## Calculated volume per atom, density, lattice parameter c and formation energy of crystals of the NiAs type that contain copper

The table lists volume per atom, density, lattice parameter c and formation energy for 6 crystals of the NiAs type that contain copper, calculated with PBEsol in Quantum ESPRESSO 7.5.

| crystal | volume per atom (Å³) | density (g/cm³) | c (Å) | formation energy (eV/atom) |
|---|---|---|---|---|
| CuIr | 12.982 | 16.36 | 8.474 | 0.1350 |
| CuPt | 13.368 | 16.06 | 8.532 | −0.1436 |
| NiCu | 10.750 | 9.44 | 8.161 | 0.0229 |
| CoCu | 10.844 | 9.38 | 8.310 | 0.1576 |
| CuSn | 18.279 | 8.28 | 4.982 | −0.0656 |
| NbCu | 15.963 | 8.14 | 4.663 | 0.5810 |

As a rule, where the lattice parameter c is larger, the density is higher too. Exceptions exist, among them CuPt and CuIr. The lattice parameter c of CuPt is larger (8.532 Å versus 8.474 Å), while its density is lower (16.06 g/cm³ versus 16.36 g/cm³). The density is highest for CuIr, at 16.36 g/cm³, and lowest for NbCu, at 8.14 g/cm³.